## Numerical results for crystals that contain selenium: volume per atom and formation energy

For 9 crystals that contain selenium, the volume per atom and formation energy were calculated with PBEsol, using VASP 6.6.1, and are listed below. The column of mean atomic mass is derived from the formula alone.

\begin{tabular}{lrrrr}
\hline
crystal & structure & mean atomic mass (u) & volume per atom (Å³) & formation energy (eV/atom) \\
\hline
Mg2Zn2SeS3 & R3m & 44.32 & 21.6 & -1.064 \\
AlGaHgSe2 & C2/m & 91.05 & 26.5 & -0.446 \\
Pd4Te5Se3 & P3m1 & 108.38 & 22.1 & -0.353 \\
SnPbTeSe & Pm & 133.12 & 30.4 & -0.391 \\
Tl3AsSe3 & R3m & 132.14 & 27.8 & -0.262 \\
NaVSeO & Pmm2 & 42.23 & 18.9 & -1.261 \\
Na7LiSe4 & P-43m & 40.31 & 25.0 & -1.048 \\
Pb6Te4SeS & Cmmm & 155.39 & 31.4 & -0.394 \\
GaCu2AgSe4 & I-42m & 77.57 & 21.9 & -0.250 \\
\hline
\end{tabular}

- The volume per atom and the mean atomic mass tend to rise together: where the volume per atom is larger, the mean atomic mass is mostly higher as well.
- Compared with Mg2Zn2SeS3, Na7LiSe4 has a larger volume per atom (25.0 Å³ against 21.6 Å³) but a mean atomic mass that is lower (40.31 u against 44.32 u). This pair runs against the tendency.
- For the 3 crystals that contain tellurium, the mean volume per atom is 28.0 Å³. The remaining entries average 23.6 Å³.
- Of all entries, Pb6Te4SeS has the largest volume per atom (31.4 Å³) and NaVSeO the smallest volume per atom (18.9 Å³).